The table lists the mean nearest-neighbour distance and band gap of 7 crystals that contain tellurium, calculated with revTPSS in VASP 6.6.1. Unlike the other columns, the mean atomic mass comes directly from the formula.

```
crystal     structure  mean atomic mass (u)  mean nearest-neighbour distance (Å)  band gap (eV)
PdTeSe         Pca2_1                104.33                               2.6161          0.000
ZrTe             Pnma                109.41                               2.8695          0.000
SnPbTeSe       P4/mmm                133.12                               3.1196          0.000
PdTe2       CdI2 type                120.54                               2.7008          0.000
BaSrZnTeO6      F-43m                 51.39                               2.1429          1.090
AlAgTe2         I-42d                 97.51                               2.6723          1.395
MgTe         wurtzite                 75.95                               2.8057          2.766
```

At 3.1196 Å, the mean nearest-neighbour distance of SnPbTeSe is the largest in the table. That of BaSrZnTeO6, 2.1429 Å, is the smallest. Where the mean atomic mass is higher, the mean nearest-neighbour distance is mostly larger too. The tendency does not hold for PdTeSe and MgTe. Although PdTeSe has the higher mean atomic mass of the two (104.33 u, 75.95 u), its mean nearest-neighbour distance of 2.6161 Å is smaller than the 2.8057 Å of MgTe.